**Minimum direct gap and effective electron mass calculated for sheets that contain sulfur**

The table gives the minimum direct gap and effective electron mass calculated for 9 sheets that contain sulfur. The calculations were performed with SIESTA at the LDA level. The structures used here were obtained from a preceding relaxation with r2SCAN+D3(BJ).

| crystal | form | minimum direct gap (eV) | electron mass (mₑ) |
|---|---|---|---|
| In2SeS | 4 layers | 0.771 | 0.15 |
| Sb4Se3S3 | 2 layers | 1.023 | 0.23 |
| HfSeS | 3 layers | 0.581 | 0.33 |
| SnSeS | 3 layers | 1.085 | 0.33 |
| Hf2Se3S | 2 layers | 0.605 | 0.35 |
| W4Se7S | single layer | 1.630 | 0.37 |
| WMoSeS3 | single layer | 1.729 | 0.41 |
| ZrS2 | 3 layers | 1.504 | 0.50 |
| PtSn2S6 | 2 layers | 1.645 | 0.69 |

Crystals with a larger minimum direct gap tend to have a larger effective electron mass as well. Contrary to this tendency, In2SeS has a larger minimum direct gap than HfSeS (0.771 eV against 0.581 eV), while its effective electron mass is smaller (0.15 mₑ against 0.33 mₑ). Among the crystals considered, PtSn2S6 has the largest effective electron mass, at 0.69 mₑ, while the smallest effective electron mass, 0.15 mₑ, is obtained for In2SeS. The minimum direct gap of W4Se7S and PtSn2S6 is almost the same (1.630 eV and 1.645 eV), but their effective electron mass differs clearly (0.37 mₑ and 0.69 mₑ).